**Calculated formation energy and density of states near the Fermi level for crystals that contain rhodium**

The table lists the formation energy and density of states near the Fermi level of 15 crystals that contain rhodium, calculated with PBEsol in Quantum ESPRESSO. We take the mean atomic mass from the formula. It is not a calculation result.

| crystal | structure | formation energy (eV/atom) | mean atomic mass (u) | DOS within 0.2 eV of the Fermi level (states/eV per atom) |
|---|---|---|---|---|
| Co2RhRu | P4/mmm | 0.153 | 80 | 1.3 |
| LaRh5 | P6/mmm | -0.258 | 109 | 1.2 |
| AgAuRh2 | P2/m | 0.211 | 128 | 1.4 |
| Al7Rh | Pmmm | -0.261 | 36 | 0.3 |
| RhB | NiAs type | -0.433 | 57 | 0.1 |
| Li4RhH4 | I4/m | -0.457 | 15 | 0.1 |
| Zr3Cu2Rh | Cmmm | -0.353 | 84 | 0.9 |
| Al4Rh | I4/m | -0.408 | 42 | 0.4 |
| YRh5 | P6/mmm | -0.260 | 101 | 1.2 |
| Al4CuRh | P4/mmm | -0.354 | 46 | 0.5 |
| RhPb | P6/mmm | -0.087 | 155 | 0.4 |
| RhRu2 | C2/m | -0.001 | 102 | 0.9 |
| Al4CuRh | C2/m | -0.417 | 46 | 0.3 |
| NiRh5 | P-6m2 | 0.066 | 96 | 1.8 |
| RhWS2O2 | Cmmm | -0.878 | 64 | 0.5 |

Crystals with a higher density of states near the Fermi level mostly have a higher formation energy as well. Zr3Cu2Rh and RhPb go the other way. Zr3Cu2Rh has the higher density of states near the Fermi level, 0.9 states/eV per atom against 0.4 states/eV per atom, and still its formation energy is lower, -0.353 eV/atom against -0.087 eV/atom. The mean density of states near the Fermi level is 0.4 states/eV per atom over the 4 crystals that contain aluminium and 0.9 states/eV per atom over the others.